## Single layers: calculated band gap, ionisation energy and electron affinity

The band gap, ionisation energy and electron affinity shown here for 12 single layers were not measured but calculated, with HSE03 as implemented in VASP 6.6.1. The crystal structures had been relaxed beforehand with PBE.

```
crystal     band gap (eV)  ionisation energy (eV)  electron affinity (eV)
TlF                 4.420                    6.30                     1.9
CrCl3               3.816                    8.50                     4.7
CdSnCl4             3.720                    7.30                     3.6
SnS2                2.196                    7.29                     5.1
GaTe                1.918                    5.62                     3.7
In2TeSe             1.889                    5.54                     3.7
Mo2TeS3             1.775                    5.66                     3.9
CrSBr               1.561                    6.87                     5.3
CdO                 0.889                    4.76                     3.9
HfPtSe4             0.744                    5.61                     4.9
GaBi2SbTe6          0.638                    5.35                     4.7
TlH                 0.196                    4.14                     3.9
```

The largest band gap in the table was found for TlF (4.420 eV), the smallest for TlH (0.196 eV). In most cases, a higher ionisation energy was accompanied by a larger band gap. An exception to this tendency was CrSBr: its ionisation energy was higher than that of GaTe (6.87 eV against 5.62 eV), yet its band gap was smaller (1.561 eV against 1.918 eV). The tendency was also broken by CdSnCl4, whose ionisation energy of 7.30 eV was higher than the 6.30 eV of TlF, even though its band gap was smaller, at 3.720 eV compared with 4.420 eV for TlF.